# Computed volume per atom and density for a set of crystals that contain titanium

Listed here are 7 crystals that contain titanium together with their volume per atom and density, as calculated in VASP at the MS-B86bl level. The mean atomic mass column is derived from the formula, not from the calculations.

| crystal | volume per atom (Å³) | mean atomic mass (u) | density (g/cm³) |
|---|---|---|---|
| TiO2 (rutile) | 10.7 | 27 | 4.14 |
| Ti2PdSi2 (P4/mbm) | 14.8 | 52 | 5.80 |
| ZrTiCu (P4/nmm) | 17.4 | 68 | 6.46 |
| TiAlCuRh (F-43m) | 13.9 | 60 | 7.20 |
| Ti2TaMo3 (P4/mmm) | 16.0 | 94 | 9.76 |
| TiAlCuIr (F-43m) | 14.0 | 83 | 9.83 |
| TiTa (P4/nmm) | 17.5 | 114 | 10.83 |

Where the mean atomic mass is higher, the volume per atom is usually larger too, although the relation is not strict. The tendency does not hold for TiAlCuRh and Ti2PdSi2. Although TiAlCuRh has a higher mean atomic mass (60 u, against 52 u for Ti2PdSi2), its volume per atom of 13.9 Å³ is smaller than the 14.8 Å³ of Ti2PdSi2. The volume per atom ranges from 10.7 Å³ for TiO2 to 17.5 Å³ for TiTa.